Computed distance to the site's neighbours and change in volume per atom of point defects in crystals that contain gallium

Here are 12 point defects in crystals that contain gallium with their distance to the site's neighbours and change in volume per atom, calculated with PBE+D3(BJ) using the unnamed plane-wave code.

```
crystal      crystal structure                                                                defect  mean distance to neighbours (Å)  change in volume (%)
GaIn3Se3S                 P3m1                                             P-doped, cell of 32 atoms                           2.4978                 -1.35
Ga4Te3Se                  P3m1                                            Bi-doped, cell of 32 atoms                           2.7020                  1.14
Ga4TeSe3                  P3m1  As-doped, +2.4% biaxial strain in the (0001) plane, cell of 32 atoms                           2.4570                 -1.11
Ga2TeSe                   P3m1                                                                25% As                           2.4515                 -1.19
Al3Ga5Se8                 P3m1                                                              16.7% Cd                           2.6213                  0.31
Ga4Se3S                   P3m1                                                              6.25% Pb                           2.7565                  2.43
GaIn3Se4                  P3m1                                            Zn-doped, cell of 32 atoms                           2.5315                 -0.90
GaSe                     P-6m2                                                              6.25% Ge                           2.5470                  0.79
GaIn3Se2S2                P3m1                                            As-doped, cell of 32 atoms                           2.5888                 -0.08
Ga3TlGe4Te4                 Cm                                            Sn-doped, cell of 24 atoms                           2.8006                  1.86
Ga3InSe4                P2_1/m                                            Sn-doped, cell of 32 atoms                           2.6973                  0.48
Ga2In2Se3S                P3m1    Si-doped, +1% biaxial strain in the (0001) plane, cell of 32 atoms                           2.4469                 -0.32
```

Sn-doped Ga3TlGe4Te4 has the largest distance to the site's neighbours in the table, at 2.8006 Å, and Si-doped Ga2In2Se3S the smallest, at 2.4469 Å. There is a tendency for a larger change in volume per atom to come with a larger distance to the site's neighbours. Against this, Si-doped Ga2In2Se3S has a larger change in volume per atom than P-doped GaIn3Se3S (-0.32 % against -1.35 %), while its distance to the site's neighbours is smaller: 2.4469 Å against 2.4978 Å.